For 12 crystals that contain potassium, the shear modulus, elastic constant C12 and transverse speed of sound were calculated with MACE-MPA-0, using MACE, and the results are collected in the table. Unlike the other columns, the mean atomic mass needs no calculation. It is fixed by the chemical formula.

```json
[
  {"crystal": "KScTi2O6", "structure": "Fm-3m", "shear modulus (GPa)": 98.96, "C12 (GPa)": 99, "mean atomic mass (u)": 27.58, "transverse speed of sound (km/s)": 5.0},
  {"crystal": "KYSn2O6", "structure": "P4/mmm", "shear modulus (GPa)": 87.69, "C12 (GPa)": 73, "mean atomic mass (u)": 46.14, "transverse speed of sound (km/s)": 3.9},
  {"crystal": "KLaHf2O6", "structure": "Fm-3m", "shear modulus (GPa)": 92.25, "C12 (GPa)": 83, "mean atomic mass (u)": 63.10, "transverse speed of sound (km/s)": 3.5},
  {"crystal": "KSn2BiO6", "structure": "P4/mmm", "shear modulus (GPa)": 74.07, "C12 (GPa)": 75, "mean atomic mass (u)": 58.15, "transverse speed of sound (km/s)": 3.2},
  {"crystal": "Rb2KTa2NbO9", "structure": "P3m1", "shear modulus (GPa)": 34.94, "C12 (GPa)": 66, "mean atomic mass (u)": 53.92, "transverse speed of sound (km/s)": 2.3},
  {"crystal": "KAs2", "structure": "cubic Laves", "shear modulus (GPa)": 19.34, "C12 (GPa)": 39, "mean atomic mass (u)": 62.98, "transverse speed of sound (km/s)": 2.1},
  {"crystal": "KMg2InS4", "structure": "I-42m", "shear modulus (GPa)": 11.42, "C12 (GPa)": 38, "mean atomic mass (u)": 41.35, "transverse speed of sound (km/s)": 2.1},
  {"crystal": "RbKSn2O3", "structure": "R-3m", "shear modulus (GPa)": 16.06, "C12 (GPa)": 18, "mean atomic mass (u)": 58.57, "transverse speed of sound (km/s)": 2.0},
  {"crystal": "K5Sr2As3", "structure": "I4/mmm", "shear modulus (GPa)": 10.59, "C12 (GPa)": 17, "mean atomic mass (u)": 59.55, "transverse speed of sound (km/s)": 2.0},
  {"crystal": "K4SeS4", "structure": "P-43m", "shear modulus (GPa)": 7.25, "C12 (GPa)": 10, "mean atomic mass (u)": 40.40, "transverse speed of sound (km/s)": 1.9},
  {"crystal": "K2BrCl", "structure": "P4/mmm", "shear modulus (GPa)": 7.70, "C12 (GPa)": 2, "mean atomic mass (u)": 48.39, "transverse speed of sound (km/s)": 1.7},
  {"crystal": "K2TaI6", "structure": "Fm-3m", "shear modulus (GPa)": 5.93, "C12 (GPa)": 8, "mean atomic mass (u)": 113.39, "transverse speed of sound (km/s)": 1.2}
]
```

In most pairs of crystals, the one with the higher elastic constant C12 also has the higher transverse speed of sound. Compare KLaHf2O6 with KYSn2O6: although KLaHf2O6 has the higher elastic constant C12, 83 GPa as opposed to 73 GPa, its transverse speed of sound (3.5 km/s) is lower than that of KYSn2O6 (3.9 km/s). The elastic constant C12 spans from 2 GPa for K2BrCl to 99 GPa for KScTi2O6. If only the 6 crystals that contain oxygen are taken, the mean elastic constant C12 is 69 GPa. For the crystals that remain it is 19 GPa.